We calculate the lattice parameter a and Fermi velocity of 18 crystals with the fluorite structure with LDA, using GPAW 26.7.0, and collect the results in the table below. You do not need a calculation for the mean atomic mass, since the formula already gives it.

```
crystal  mean atomic mass (u)  a (Å)  mean Fermi velocity (×10⁵ m/s)
AuO2                     76.3   5.11                             3.3
GeSn2                   103.3   6.80                             9.7
SiPb2                   147.5   6.91                             8.2
VO2                      27.6   4.65                             1.5
ZrH2                     31.1   4.72                             2.6
CoMo2                    83.6   5.62                             3.4
PdGe2                    83.9   5.93                             8.7
LuH2                     59.0   4.91                             7.2
AuSn2                   144.8   6.61                             9.7
TaH2                     61.0   4.47                             5.5
CrH2                     18.0   4.01                             3.3
SiGe2                    57.8   6.08                            11.8
NbO2                     41.6   4.89                             2.0
CoSi2                    38.4   5.29                             7.7
MoSi2                    50.7   5.77                             4.6
PdSi2                    54.2   5.72                             7.7
ScH2                     15.7   4.68                             5.7
NbH2                     31.6   4.48                             5.7
```

SiPb2 has the largest lattice parameter a in the table, 6.91 Å, and CrH2 has the smallest, 4.01 Å. You can see a tendency for the mean atomic mass to be higher where the lattice parameter a is larger.

Compare CoSi2 and TaH2: the lattice parameter a is 5.29 Å for CoSi2 and 4.47 Å for TaH2, while the mean atomic mass is 38.4 u and 61.0 u. So CoSi2 has the larger lattice parameter a but a lower mean atomic mass. Compare SiGe2 and CoMo2 as well. Of the two, SiGe2 shows the larger lattice parameter a, 6.08 Å against 5.62 Å, and still its mean atomic mass of 57.8 u is lower than the 83.6 u of CoMo2. The mean lattice parameter a is 4.54 Å for the 6 crystals that contain hydrogen and 5.78 Å for the rest.